**Crystals of space group P6_3/m, calculated band gap and minimum optical phonon frequency**

The table below lists the band gap and minimum optical phonon frequency of 14 crystals of space group P6_3/m, calculated with r2SCAN in the unnamed code.

| crystal | band gap (eV) | min. optical phonon at Γ (cm⁻¹) |
|---|---|---|
| AcCl3 | 5.615 | 64.2 |
| Si3N4 | 4.990 | 185.1 |
| AcBr3 | 4.618 | 57.2 |
| Ba4Ta2O9 | 4.592 | 37.8 |
| AcI3 | 3.324 | 49.6 |
| Ge3N4 | 2.666 | 112.6 |
| Sn3N4 | 0.532 | 61.9 |
| Si3P4 | 0.196 | -146.2 |
| Ge3As4 | 0.000 | -130.1 |
| Si3As4 | 0.000 | -119.5 |
| Si3Sb4 | 0.000 | -118.1 |
| Ge3P4 | 0.000 | -188.7 |
| InMo3Te3 | 0.000 | 25.9 |
| Ge3Sb4 | 0.000 | -77.8 |

Crystals with a higher minimum optical phonon frequency mostly had a larger band gap as well, though not in every case. An exception to this was found in InMo3Te3 compared with Si3P4: 25.9 cm⁻¹ against -146.2 cm⁻¹ for the minimum optical phonon frequency, which is higher for InMo3Te3, but 0.000 eV against 0.196 eV for the band gap, which is smaller for InMo3Te3.

Ge3N4 and AcBr3 also went against the trend: Ge3N4 had the higher minimum optical phonon frequency (112.6 cm⁻¹ against 57.2 cm⁻¹), yet its band gap was smaller than that of AcBr3 (2.666 eV against 4.618 eV). The 3 crystals that contain actinium had a mean band gap of 4.519 eV, the others one of 1.180 eV. The table gave imaginary frequencies with a minus sign. Where these occurred, the structure in this form was not stable.